## Table of density of states near the Fermi level, change in volume per atom and distance to the site's neighbours for point defects in crystals that contain selenium

We calculated the density of states near the Fermi level, change in volume per atom and distance to the site's neighbours of 9 point defects in crystals that contain selenium. The method was LDA, and the program was SIESTA.

```
crystal     crystal structure                                          defect  DOS within 0.4 eV of the Fermi level (states/eV per atom)  change in volume (%)  mean distance to neighbours (Å)
TaMoSe2S2                P3m1                      As-doped, cell of 24 atoms                                                       0.38                 0.500                           2.5530
NbW3SeS7                 P3m1                                        4.76% Sb                                                       0.33                 1.180                           2.7903
ScNbSe2S2                P3m1                                        12.5% Cl                                                       0.63                -0.063                           2.5629
ReMo3Se4S4                 Pm                                          25% Br                                                       0.21                 4.152                           2.8301
Cu3Se2                P-42_1m                                          25% Cl                                                       0.47                -0.249                           2.4985
TaSe2               CdI2 type  25% Al, −3% biaxial strain in the (0001) plane                                                       0.31                 0.448                           2.5062
Ta3MoSe8                   Cm                                         12.5% P                                                       0.58                -0.946                           2.4234
HfTaW2Se8               P-6m2                                         12.5% P                                                       0.39                -2.725                           2.6132
NbInTe2Se2               P2/m                                         12.5% I                                                       0.43                 1.834                           3.0129
```

The distance to the site's neighbours ranges from 2.4234 Å for Ta3MoSe8 with 12.5% P to 3.0129 Å for NbInTe2Se2 with 12.5% I. As a rule, the distance to the site's neighbours is larger where the change in volume per atom is larger. The rule does not always hold. HfTaW2Se8 with 12.5% P and TaSe2 with 25% Al are a counterexample. With 0.448 % against -2.725 %, TaSe2 with 25% Al has the larger change in volume per atom. But its distance to the site's neighbours is smaller: 2.5062 Å, against 2.6132 Å for HfTaW2Se8 with 12.5% P. Group the crystals that contain niobium. There are 3 of them, with a mean distance to the site's neighbours of 2.7887 Å. The others average 2.5707 Å.